We consider 7 crystals that contain oxygen. Their band gaps were calculated at the r2SCAN level with GPAW and are listed in the table. The mean atomic mass in the table is not a result of the calculations but follows directly from the formula.

```
crystal      structure  band gap (eV)  mean atomic mass (u)
TiAlBi2O6        Fm-3m           0.00                    59
BaTa2PbO6       P4/mmm           0.00                    80
CdCu2WO4          I4mm           0.61                    61
Hf3Ti3N4O6          Cm           2.27                    52
KNa2TaNb2O9         Pm           2.45                    40
TaAlO4            C2/m           4.61                    45
Si3GeO8           P3m1           5.53                    24
```

In general, the band gap is smaller where the mean atomic mass is higher, with some exceptions. CdCu2WO4 runs against this trend. Its mean atomic mass is higher than that of TiAlBi2O6 (61 u against 59 u), yet its band gap is larger (0.61 eV against 0.00 eV).